Point defects in crystals that contain carbon and their calculated density of states near the Fermi level and defect formation energy

Using GPAW 26.7.0 with PBE, we computed the density of states near the Fermi level and defect formation energy of 12 point defects in crystals that contain carbon, and the table reports the results.

```
crystal,crystal structure,defect,DOS within 0.4 eV of the Fermi level (states/eV per atom),defect formation energy (eV)
Ga4C,R-3m,"Li interstitial, cell of 31 atoms",0.24,-1.0
ZrHfC2,R-3m,"Zr-on-Hf antisite, +1% biaxial strain in the (0001) plane, cell of 32 atoms",0.16,0.1
KAgMo2C2,P-6m2,"C vacancy, cell of 23 atoms",0.69,0.9
Nb2AlC,P6_3/mmc,"C interstitial, cell of 33 atoms",0.38,1.0
TaSiC2,P3m1,"C vacancy (site 4 of 6), cell of 35 atoms",0.31,2.4
Si5GeC2,Pmm2,"Si vacancy (site 5 of 5), cell of 31 atoms",0.18,2.8
MoSi2C3,P3m1,"C vacancy (site 2 of 6), cell of 47 atoms",0.29,3.2
Ta4C3,R3m,"Ta vacancy (site 2 of 4), cell of 27 atoms",0.44,3.3
TiNbAlC,P-3m1,"C-on-Al antisite, cell of 32 atoms",0.43,3.6
ZrNb3C4,R-3m,"C interstitial, cell of 33 atoms",0.32,4.2
TiTaNb2C4,P2/m,"Nb vacancy (site 1 of 2), cell of 31 atoms",0.28,5.0
TaC,rock salt,"C interstitial, cell of 33 atoms",0.30,5.4
```

The highest defect formation energy in the table belongs to the C interstitial in TaC (5.4 eV), and the lowest to the Li interstitial in Ga4C (-1.0 eV). For these crystals, knowing the defect formation energy says little about the density of states near the Fermi level. The 4 crystals that contain tantalum have a mean defect formation energy of 4.0 eV, the others one of 1.9 eV.